Table of minimum optical phonon frequency, elastic constant C13 and maximum zone-centre phonon frequency without LO shift for crystals of space group R3m

Calculations with MACE-MPA-0 in MACE gave the minimum optical phonon frequency, elastic constant C13 and maximum zone-centre phonon frequency without LO shift of the 11 crystals of space group R3m listed here.

| crystal | min. optical phonon at Γ (cm⁻¹) | C13 (GPa) | max. phonon at Γ, no LO shift (cm⁻¹) |
|---|---|---|---|
| ZrTaSiC | 100.36 | 102 | 438 |
| Hf3TiC3N | 89.98 | 140 | 667 |
| Fe2Co2Ni | 67.88 | 84 | 243 |
| Mg4SiPb | 59.73 | 25 | 232 |
| AlNi2AuSb2 | 58.15 | 80 | 232 |
| CoPdRu2Si8 | 42.36 | 155 | 361 |
| Al3GaIn3P7 | 36.45 | 47 | 428 |
| NbSi4Ge4C | 32.93 | 58 | 529 |
| Al3In2As3N2 | 32.84 | 63 | 671 |
| AlIn4Sb5 | 25.31 | 24 | 284 |
| GaSbAsP | 22.00 | -6 | 299 |

The highest minimum optical phonon frequency was calculated for ZrTaSiC, at 100.36 cm⁻¹, and the lowest minimum optical phonon frequency for GaSbAsP, at 22.00 cm⁻¹. The crystals with the higher elastic constant C13 generally also had the higher minimum optical phonon frequency.

Not every crystal followed this tendency. CoPdRu2Si8, with an elastic constant C13 of 155 GPa, had a higher elastic constant C13 than Fe2Co2Ni (84 GPa), yet its minimum optical phonon frequency of 42.36 cm⁻¹ was lower than the 67.88 cm⁻¹ of Fe2Co2Ni. Al3In2As3N2 and Mg4SiPb likewise did not follow the tendency: with 63 GPa against 25 GPa, Al3In2As3N2 had the higher elastic constant C13, while its minimum optical phonon frequency was lower, at 32.84 cm⁻¹ against 59.73 cm⁻¹ for Mg4SiPb. Averaged over the 3 crystals that contain carbon, the minimum optical phonon frequency was 74.42 cm⁻¹, and over the rest 43.09 cm⁻¹. Some of these crystals exist only on paper, and calculations of this kind did not show whether all of them can be made.